**Computed gap between filled and empty levels and maximum atomic spin moment, point defects in crystals that contain selenium**

The table lists the gap between filled and empty levels and maximum atomic spin moment of 13 point defects in crystals that contain selenium, calculated with HSEsol in VASP 6.6.1. All structures were taken from an earlier relaxation with PBEsol.

```json
[
  {"crystal": "Mg3Zn3Se4S2", "crystal structure": "P-4m2", "defect": "16.7% Fe", "gap between filled and empty levels (eV)": 2.2, "max. spin moment of an atom (μB)": 3.51},
  {"crystal": "Sn2SeS3", "crystal structure": "Imm2", "defect": "Fe-doped, cell of 24 atoms", "gap between filled and empty levels (eV)": 0.9, "max. spin moment of an atom (μB)": 2.44},
  {"crystal": "NaInSe2", "crystal structure": "R-3m", "defect": "25% Ti", "gap between filled and empty levels (eV)": 0.7, "max. spin moment of an atom (μB)": 0.87},
  {"crystal": "Sn3Pb5Se8", "crystal structure": "P2/m", "defect": "Se-on-Pb antisite (site 3 of 3), cell of 32 atoms", "gap between filled and empty levels (eV)": 0.3, "max. spin moment of an atom (μB)": 0.58},
  {"crystal": "As2Se3", "crystal structure": "–", "defect": "As vacancy, sheet, cell of 29 atoms", "gap between filled and empty levels (eV)": 1.1, "max. spin moment of an atom (μB)": 0.37},
  {"crystal": "In2SeS", "crystal structure": "–", "defect": "11.1% Sb, sheet", "gap between filled and empty levels (eV)": 0.1, "max. spin moment of an atom (μB)": 0.26},
  {"crystal": "Ge2SeS", "crystal structure": "–", "defect": "In-doped, sheet, cell of 32 atoms", "gap between filled and empty levels (eV)": 0.2, "max. spin moment of an atom (μB)": 0.26},
  {"crystal": "BeSe", "crystal structure": "zinc blende", "defect": "H interstitial, cell of 55 atoms", "gap between filled and empty levels (eV)": 0.9, "max. spin moment of an atom (μB)": 0.24},
  {"crystal": "MoSe2", "crystal structure": "–", "defect": "P-doped, sheet, cell of 36 atoms", "gap between filled and empty levels (eV)": 0.3, "max. spin moment of an atom (μB)": 0.21},
  {"crystal": "ZnCdSeS", "crystal structure": "P3m1", "defect": "Cd-on-S antisite, cell of 36 atoms", "gap between filled and empty levels (eV)": 0.0, "max. spin moment of an atom (μB)": 0.19},
  {"crystal": "CdHgSeS", "crystal structure": "P3m1", "defect": "Sb-doped, cell of 36 atoms", "gap between filled and empty levels (eV)": 0.2, "max. spin moment of an atom (μB)": 0.18},
  {"crystal": "Cs2SiSe3", "crystal structure": "C2/m", "defect": "16.7% Al", "gap between filled and empty levels (eV)": 0.3, "max. spin moment of an atom (μB)": 0.15},
  {"crystal": "BiSbSe3", "crystal structure": "–", "defect": "P-doped, sheet, cell of 35 atoms", "gap between filled and empty levels (eV)": 0.1, "max. spin moment of an atom (μB)": 0.10}
]
```

The maximum atomic spin moment ranges from 0.10 μB for P-doped BiSbSe3 to 3.51 μB for Mg3Zn3Se4S2 with 16.7% Fe. A larger maximum atomic spin moment tends to come with a larger gap between filled and empty levels. Compare In2SeS with 11.1% Sb and Cs2SiSe3 with 16.7% Al. With 0.26 μB, the maximum atomic spin moment of In2SeS with 11.1% Sb is larger than the 0.15 μB of Cs2SiSe3 with 16.7% Al, yet its gap between filled and empty levels, 0.1 eV, is smaller than 0.3 eV.